The table gives calculated density of states near the Fermi level, distance to the site's neighbours and change in volume per atom for 11 point defects in crystals that contain thorium. The calculations were done in VASP at the PBEsol level.

| crystal | crystal structure | defect | DOS within 0.4 eV of the Fermi level (states/eV per atom) | mean distance to neighbours (Å) | change in volume (%) |
|---|---|---|---|---|---|
| ThB6 | Pm-3m | Zr-doped, cell of 28 atoms | 0.24 | 3.0660 | 0.2 |
| ThSc3As4 | Pm-3m | 12.5% Sn | 0.31 | 2.9094 | 2.1 |
| ThIrSi3 | I4mm | 16.7% Ga, −2% biaxial strain in the (001) plane | 0.40 | 2.5544 | 1.3 |
| ThN | rock salt | S-doped, cell of 32 atoms | 0.43 | 2.7119 | 2.1 |
| ThMnSe3 | Cmcm | 16.7% P | 0.49 | 2.7118 | -9.5 |
| ThSb2 | Cmme | Pb-doped, +1.5% biaxial strain in the (110) plane, cell of 24 atoms | 0.51 | 3.2738 | 0.2 |
| ThCoSn | P-62m | In-doped, cell of 27 atoms | 0.53 | 3.0703 | -0.1 |
| ThNi2Ge2 | I4/mmm | Pb-doped, +0.75% biaxial strain in the (001) plane, cell of 25 atoms | 0.60 | 2.6512 | 1.7 |
| ThCr4Al8 | I4/mmm | 25% Co | 0.70 | 2.5901 | -0.4 |
| ThTc2Si2 | I4/mmm | Sn-doped, +1.6% biaxial strain in the (001) plane, cell of 25 atoms | 0.89 | 2.6264 | 2.0 |
| ThRu2 | I4_1/amd | Pt-doped, +1% biaxial strain in the (001) plane, cell of 24 atoms | 1.09 | 2.7178 | 0.3 |

The distance to the site's neighbours and the density of states near the Fermi level do not seem to be connected in any clear way here. S-doped ThN (2.7119 Å) and Pt-doped ThRu2 (2.7178 Å) hardly differ in distance to the site's neighbours. Their densities of states near the Fermi level, however, are 0.43 states/eV per atom and 1.09 states/eV per atom.